# Table of films with (11-20) faces with their electron affinity, surface energy, mean nearest-neighbour distance and band gap

The table below lists the electron affinity, surface energy, mean nearest-neighbour distance and band gap of 17 films with (11-20) faces, all calculated with PBE in the unnamed plane-wave code.

```
crystal             crystal structure    film  electron affinity (eV)  surface energy (J/m²)  mean nearest-neighbour distance (Å)  band gap (eV)
KCaCO3F(11-20)                  P-6m2   5.2 Å                     1.7                  0.405                                 1.79           3.84
LaAgO2(11-20)                P6_3/mmc   9.6 Å                     1.8                  0.652                                 2.12           2.33
KYS2(11-20)                      R-3m   8.1 Å                     2.2                  0.623                                 2.77           2.53
NaBiS2(11-20)                    R-3m  16.3 Å                     3.3                  0.417                                 2.71           1.59
SnPb4Te2Se3(11-20)                R3m   4.5 Å                     3.5                  0.158                                 2.89           1.31
Cd2TeSe(11-20)                   P3m1   4.5 Å                     3.6                  0.154                                 2.65           2.15
GaAlN2(11-20)                    P3m1   9.5 Å                     3.6                  1.897                                 1.88           2.22
MgCdSe2(11-20)                    R3m   4.3 Å                     3.7                  0.290                                 2.54           2.44
GaInSb2(11-20)                   P3m1   4.5 Å                     3.7                  0.278                                 2.69           1.34
La2AlFeO6(11-20)                  R-3   5.5 Å                     3.9                  0.810                                 1.97           0.44
MgS2(11-20)                      R-3m  10.0 Å                     4.0                  0.566                                 2.25           1.02
InBPN(11-20)                     P3m1   6.8 Å                     4.3                  0.589                                 1.76           0.48
CuInS2(11-20)                P6_3/mmc   5.9 Å                     4.5                  0.302                                 2.27           1.05
GaP(11-20)                   wurtzite   5.8 Å                     4.5                  0.705                                 2.35           1.15
ScInO3(11-20)                     R3c   5.5 Å                     4.5                  1.206                                 2.04           1.94
ZnHgO2(11-20)                    P3m1   5.1 Å                     4.6                  0.319                                 1.92           1.46
AlGa2As2P(11-20)                 P3m1   6.0 Å                     4.8                  0.696                                 2.42           0.42
```

Crystals with a larger electron affinity mostly have a smaller band gap, though not in every case. A case that breaks the pattern is ZnHgO2(11-20). Its electron affinity is larger than that of La2AlFeO6(11-20) (4.6 eV vs. 3.9 eV), and still its band gap is larger, 1.46 eV against 0.44 eV for La2AlFeO6(11-20). AlGa2As2P(11-20) has the largest electron affinity in the table (4.8 eV), and KCaCO3F(11-20) has the smallest electron affinity (1.7 eV).